Values of maximum shift of a host atom and gap between filled and empty levels for 8 point defects in crystals that contain tin. They were calculated in GPAW with PBE.

```json
[
  {"crystal": "SiGeSn2", "crystal structure": "P3m1", "defect": "H interstitial, −0.75% biaxial strain in the (0001) plane, cell of 37 atoms", "max. shift of a host atom (Å)": 0.581, "gap between filled and empty levels (eV)": 0.000},
  {"crystal": "Ge2SnTe3", "crystal structure": "Cm", "defect": "Ge vacancy (site 2 of 2), cell of 23 atoms", "max. shift of a host atom (Å)": 0.287, "gap between filled and empty levels (eV)": 0.000},
  {"crystal": "Si5Ge6Sn", "crystal structure": "Pm", "defect": "Ge interstitial, cell of 25 atoms", "max. shift of a host atom (Å)": 0.289, "gap between filled and empty levels (eV)": 0.000},
  {"crystal": "Ba2ZrSnO6", "crystal structure": "P4/mmm", "defect": "Ba interstitial, cell of 31 atoms", "max. shift of a host atom (Å)": 0.620, "gap between filled and empty levels (eV)": 0.000},
  {"crystal": "SiGe2Sn", "crystal structure": "Cm", "defect": "Si-on-Ge antisite (site 4 of 4), cell of 32 atoms", "max. shift of a host atom (Å)": 0.048, "gap between filled and empty levels (eV)": 0.024},
  {"crystal": "TiNiSn", "crystal structure": "half-Heusler", "defect": "Ni vacancy, cell of 23 atoms", "max. shift of a host atom (Å)": 0.076, "gap between filled and empty levels (eV)": 0.170},
  {"crystal": "Si4SnC5", "crystal structure": "Imm2", "defect": "Si-on-C antisite (next to 3 Si), cell of 30 atoms", "max. shift of a host atom (Å)": 0.270, "gap between filled and empty levels (eV)": 0.517},
  {"crystal": "Si5SnC6", "crystal structure": "P3m1", "defect": "C-on-Si antisite (site 3 of 5), cell of 48 atoms", "max. shift of a host atom (Å)": 0.223, "gap between filled and empty levels (eV)": 0.809}
]
```

Mean gap between filled and empty levels: 0.006 eV for the 4 crystals that contain germanium, 0.374 eV for the rest. Maximum shift of a host atom and gap between filled and empty levels tend to move in opposite directions. Where the maximum shift of a host atom is larger, the gap between filled and empty levels is mostly smaller. An example that breaks the trend is the Si-on-C antisite in Si4SnC5, whose maximum shift of a host atom of 0.270 Å is larger than the 0.048 Å of the Si-on-Ge antisite in SiGe2Sn, but whose gap between filled and empty levels of 0.517 eV is larger than the 0.024 eV of the Si-on-Ge antisite in SiGe2Sn.